### Mean nearest-neighbour distance, density, maximum zone-centre phonon frequency without LO shift and minimum optical phonon frequency for a set of crystals that contain copper

The table lists the mean nearest-neighbour distance, density, maximum zone-centre phonon frequency without LO shift and minimum optical phonon frequency of 17 crystals that contain copper. All values were calculated with PET-OMat-S in UPET.

```
crystal     structure  mean nearest-neighbour distance (Å)  density (g/cm³)  max. phonon at Γ, no LO shift (cm⁻¹)  min. optical phonon at Γ (cm⁻¹)
Cu2NCl             C2                                2.050             4.94                                 532.3                               81
Mg2CdCu3O6       P3m1                                2.149             6.04                                 496.6                             -186
AlNiCu2          R-3m                                2.525             7.18                                 332.8                               93
NbCu        NiAs type                                2.480             7.78                                 332.6                              134
Cu6Te2SeS3       P3m1                                2.338             5.52                                 327.2                               24
Al4NiCu3         Pmmm                                2.530             5.77                                 326.9                               21
Fe6CuPt        P4/mmm                                2.542            10.01                                 277.4                              108
NiCu3Pt          P3m1                                2.430            10.75                                 273.4                               73
MgCu2GeTe4        I-4                                2.626             5.22                                 254.3                               51
MnCuSe2          P3m1                                2.413             5.12                                 246.9                               40
GaCu7           Fm-3m                                2.583             8.77                                 240.9                              101
Ti2CoCuSn2       P3m1                                2.589             7.37                                 240.0                               94
CoCu2Pt2Rh       Pmm2                                2.605            13.91                                 222.8                               61
Cu5AgSn6          R-3                                2.642             7.76                                 202.6                               47
MgCuBi         P4/nmm                                2.811             7.58                                 196.4                               10
CoCuAgSn        F-43m                                2.719             9.37                                 174.3                              119
InNiCuSn        F-43m                                2.856             8.23                                 146.8                              -42
```

- The largest mean nearest-neighbour distance in the table belonged to InNiCuSn (2.856 Å), the smallest to Cu2NCl (2.050 Å).
- A higher maximum zone-centre phonon frequency without LO shift tended to go with a smaller mean nearest-neighbour distance in this table.
- Al4NiCu3 and MnCuSe2 did not fit this. The maximum zone-centre phonon frequency without LO shift of Al4NiCu3 was higher (326.9 cm⁻¹ against 246.9 cm⁻¹), but its mean nearest-neighbour distance, 2.530 Å, was larger than the 2.413 Å of MnCuSe2.
- Another exception was found for AlNiCu2, which had a higher maximum zone-centre phonon frequency without LO shift than Cu6Te2SeS3 (332.8 cm⁻¹ and 327.2 cm⁻¹) but a mean nearest-neighbour distance that was larger (2.525 Å and 2.338 Å).

Negative values in the phonon table marked imaginary frequencies. A structure with one of these was not stable as given.